Crystals that contain carbon and their calculated longitudinal speed of sound, elastic constant C12, shear modulus and transverse speed of sound

Gathered in the table are 15 crystals that contain carbon, together with their longitudinal speed of sound, elastic constant C12, shear modulus and transverse speed of sound as calculated with MACE using MACE-MPA-0.

| crystal | structure | longitudinal speed of sound (km/s) | C12 (GPa) | shear modulus (GPa) | transverse speed of sound (km/s) |
|---|---|---|---|---|---|
| Si2C | I-4m2 | 9.081 | 61 | 72 | 4.989 |
| NbVC | P4/nmm | 8.200 | 224 | 146 | 4.570 |
| HfTiCN | P4/mmm | 7.472 | 177 | 192 | 4.494 |
| Ti5AlRuC3 | R3m | 7.389 | 119 | 86 | 4.046 |
| Hf2NbCN2 | I4mm | 6.380 | 224 | 142 | 3.497 |
| Hf3AlC2 | P6_3/mmc | 5.595 | 96 | 117 | 3.323 |
| Mn4C3O | R-3m | 5.477 | 67 | 63 | 3.245 |
| HfTa3Al2C2 | P3m1 | 5.465 | 127 | 110 | 3.142 |
| TaNb2CN2 | P-3m1 | 6.674 | 272 | 86 | 2.921 |
| Sb2CS | P6_3/mmc | 4.901 | 65 | 40 | 2.545 |
| In2CN | R-3m | 4.700 | 76 | 48 | 2.483 |
| NbWC | P3m1 | 5.225 | 174 | 66 | 2.326 |
| MgHgC2O6 | R-3 | 5.058 | 93 | 27 | 2.274 |
| HfSiC2 | P6_3mc | 5.163 | 129 | 26 | 1.927 |
| GePb4C3 | P-43m | 3.373 | 56 | 26 | 1.712 |

At one end of the range of transverse speeds of sound stands Si2C with 4.989 km/s, at the other GePb4C3 with 1.712 km/s. The data suggest that the transverse speed of sound is generally higher in crystals whose longitudinal speed of sound is higher. One departure from the trend concerns HfSiC2 and In2CN. Although the longitudinal speed of sound of HfSiC2 is higher, at 5.163 km/s compared with 4.700 km/s, its transverse speed of sound is lower, 1.927 km/s against 2.483 km/s. A similar exception appears for TaNb2CN2 and Hf3AlC2. Here TaNb2CN2 shows the higher longitudinal speed of sound (6.674 km/s versus 5.595 km/s), and yet the transverse speed of sound of TaNb2CN2, 2.921 km/s, is lower than the 3.323 km/s obtained for Hf3AlC2.